**Table of density, Young's modulus, transverse speed of sound and elastic constant C12 for a set of crystals with the cubic perovskite structure**

Listed below are the density, Young's modulus, transverse speed of sound and elastic constant C12 of 7 crystals with the cubic perovskite structure. All values are calculated, with r2SCAN as the method and the unnamed code as the program.

| crystal | density (g/cm³) | Young's modulus (GPa) | transverse speed of sound (km/s) | C12 (GPa) |
|---|---|---|---|---|
| SrGeO3 | 6.287 | 332 | 4.663 | 123.6 |
| BaTiS3 | 4.173 | 109 | 3.200 | 53.4 |
| TaAgO3 | 9.022 | 266 | 3.362 | 108.1 |
| LiTaO3 | 6.454 | 289 | 4.190 | 78.2 |
| CaGeO3 | 5.131 | 335 | 5.151 | 127.6 |
| BaTiSe3 | 5.430 | 78 | 2.342 | 48.3 |
| BaTiO3 | 6.077 | 293 | 4.424 | 113.7 |

A comparison of density and elastic constant C12 across the table reveals no clear trend.